Calculated band gaps for crystals of space group P-6m2 that contain oxygen

The values below were calculated, not measured. They cover band gaps for 6 crystals of space group P-6m2 that contain oxygen and were obtained with BLYP in SIESTA 5.4.2. Before these calculations, the structures had been relaxed with r2SCAN. The mean atomic mass needed no calculation beyond the formula.

```
crystal    mean atomic mass (u)  band gap (eV)
In2CuSnO6                  50.8            0.0
SrIr2PbO6                  77.5            0.0
SrPt2PbO6                  78.1            1.0
SrTi2PbO6                  48.7            1.7
SrSn2PbO6                  62.8            2.6
SrHf2PbO6                  74.8            2.6
```

Across these crystals, the mean atomic mass showed no clear dependence on the band gap.